**Results for crystals that contain carbon: elastic constant C12 and mean nearest-neighbour distance**

This entry records elastic constant C12 and mean nearest-neighbour distance of 11 crystals that contain carbon. The values were calculated with MACE-MPA-0, using MACE.

| crystal | structure | C12 (GPa) | mean nearest-neighbour distance (Å) |
|---|---|---|---|
| Hf8Al2C3N3 | P-3m1 | 107.5 | 2.348 |
| Sc2Hf3BC4 | R3m | 116.3 | 2.314 |
| Ta2NbSiC2 | P-3m1 | 121.0 | 2.285 |
| Ta3NbC4 | Pm-3m | 195.3 | 2.240 |
| HfTaNbC3 | I4mm | 225.1 | 2.237 |
| VW4C5 | P-6m2 | 290.4 | 2.171 |
| Ge7Sn2C3 | P3m1 | 38.1 | 2.159 |
| Mn3InC | Pm-3m | 88.5 | 2.159 |
| VMoC2 | P4/mmm | 295.0 | 2.137 |
| Ni8CN | P4/mmm | 141.8 | 1.997 |
| GeSiC2 | P3m1 | 109.1 | 1.935 |

No clear relation between mean nearest-neighbour distance and elastic constant C12 was found in this table. With a mean nearest-neighbour distance of 2.171 Å, VW4C5 was close to Mn3InC at 2.159 Å. In elastic constant C12, however, the two stood apart, at 290.4 GPa and 88.5 GPa. In elastic constant C12, the table spanned 38.1 GPa (Ge7Sn2C3) to 295.0 GPa (VMoC2).